Calculated volume per atom, bulk modulus and shear modulus of crystals that contain oxygen

This table covers 10 crystals that contain oxygen. The columns give volume per atom, bulk modulus and shear modulus, calculated with MACE-MPA-0 in MACE.

<table>
<tr><th>crystal</th><th>volume per atom (Å³)</th><th>bulk modulus (GPa)</th><th>shear modulus (GPa)</th></tr>
<tr><td>LuScAl2O6 (P-3m1)</td><td>10.97</td><td>183.22</td><td>98</td></tr>
<tr><td>BaCaTi2O6 (Cmcm)</td><td>12.41</td><td>172.16</td><td>95</td></tr>
<tr><td>KSrTaNbO6 (F-43m)</td><td>13.37</td><td>167.87</td><td>90</td></tr>
<tr><td>KLaHf2O6 (Pmm2)</td><td>14.12</td><td>144.43</td><td>78</td></tr>
<tr><td>Sc3BiO6 (R-3)</td><td>13.12</td><td>137.22</td><td>53</td></tr>
<tr><td>YTiSO2 (P4/mmm)</td><td>14.65</td><td>130.91</td><td>49</td></tr>
<tr><td>ScZn3InO6 (R3m)</td><td>12.92</td><td>129.37</td><td>46</td></tr>
<tr><td>TiNbPb2O6 (Pmm2)</td><td>13.68</td><td>75.93</td><td>38</td></tr>
<tr><td>MgCdSe2O8 (C2/m)</td><td>14.02</td><td>53.25</td><td>30</td></tr>
<tr><td>ScBiTeO2 (I4mm)</td><td>18.57</td><td>78.93</td><td>27</td></tr>
</table>

Sorted by bulk modulus, the crystals show a mostly rising shear modulus. A crystal with a higher bulk modulus usually has a higher shear modulus. ScBiTeO2 and TiNbPb2O6 break the trend. The bulk modulus is higher for ScBiTeO2 (78.93 GPa) than for TiNbPb2O6 (75.93 GPa). The shear modulus is lower for ScBiTeO2 (27 GPa) than for TiNbPb2O6 (38 GPa). LuScAl2O6 has the highest shear modulus in the table, 98 GPa. The lowest shear modulus belongs to ScBiTeO2, with 27 GPa.

Limitation: the calculations do not establish that each crystal can be made. Some are purely hypothetical.